## Table of calculated density and lattice parameter a: crystals of the NiAs type

For 13 crystals of the NiAs type, the density and lattice parameter a were calculated with PET-MAD-S 1.6, using UPET 0.3.1. The results are given in the table below. The mean atomic mass column follows from the chemical formula and does not depend on the calculations.

```
crystal  mean atomic mass (u)  density (g/cm³)   a (Å)
InSn                   116.76              6.7  4.5057
AlSn                    72.85              5.2  4.3887
GaSn                    94.22              6.5  4.3673
CdRh                   107.66              9.0  4.2998
MgAu                   110.64              8.9  4.1737
ZnAu                   131.18             11.9  3.8990
BaO                     76.66              6.2  3.7923
TiSe                    63.42              6.1  3.4434
NiS                     45.38              5.7  3.3891
NbSe                    85.94              8.1  3.3583
InN                     64.41              8.3  3.2535
CrP                     41.48              5.7  3.0522
GaN                     41.87              7.2  2.9743
```

The largest lattice parameter a in the table belongs to InSn (4.5057 Å), and the smallest belongs to GaN (2.9743 Å). The lattice parameter a and the mean atomic mass mostly move in the same direction. A crystal with a larger lattice parameter a usually also has a higher mean atomic mass. Compare AlSn and ZnAu: the lattice parameter a is larger for AlSn (4.3887 Å as opposed to 3.8990 Å), yet the mean atomic mass of AlSn is lower, at 72.85 u against 131.18 u.